The volume per atom, longitudinal speed of sound, elastic constant C33 and Poisson's ratio shown here for 14 crystals of space group R3m were not measured but calculated, with PET-OMat-S+D3(BJ) as implemented in UPET.

| crystal | volume per atom (Å³) | longitudinal speed of sound (km/s) | C33 (GPa) | Poisson's ratio |
|---|---|---|---|---|
| Cd2AsI | 33.04 | 2.5 | 30 | 0.3813 |
| MgHgTe2 | 34.01 | 3.0 | 57 | 0.3630 |
| Mg2AsBr | 27.90 | 3.7 | 33 | 0.3457 |
| Hf2AgIrSn2 | 21.43 | 4.1 | 197 | 0.3188 |
| Ga4In3Sb7 | 31.47 | 3.6 | 83 | 0.2916 |
| Ga4In3As7 | 25.37 | 4.3 | 119 | 0.2896 |
| Al7Sb3As4 | 25.41 | 5.2 | 125 | 0.2778 |
| Al2AsP | 21.46 | 6.7 | 156 | 0.2764 |
| Al4AsP3 | 20.85 | 7.2 | 164 | 0.2738 |
| Y2Ni2SiTe | 19.30 | 5.2 | 149 | 0.2687 |
| Al4GaAs4P | 22.26 | 5.8 | 147 | 0.2660 |
| GaAlAs2 | 22.86 | 5.2 | 139 | 0.2600 |
| ZnBe3Te2S2 | 19.15 | 5.4 | 155 | 0.2527 |
| Sc2AlIn2N5 | 11.22 | 7.6 | 400 | 0.2409 |

- The volume per atom was largest for MgHgTe2, at 34.01 Å³, and smallest for Sc2AlIn2N5, at 11.22 Å³.
- Crystals with a larger volume per atom generally had a lower elastic constant C33.
- This did not hold for Hf2AgIrSn2 and ZnBe3Te2S2. The volume per atom of Hf2AgIrSn2, 21.43 Å³, exceeded that of ZnBe3Te2S2, 19.15 Å³, but the elastic constant C33 of Hf2AgIrSn2 was higher, at 197 GPa against 155 GPa.
- A mean volume per atom of 20.68 Å³ was found for the 6 crystals that contain aluminium, and one of 26.46 Å³ for the rest.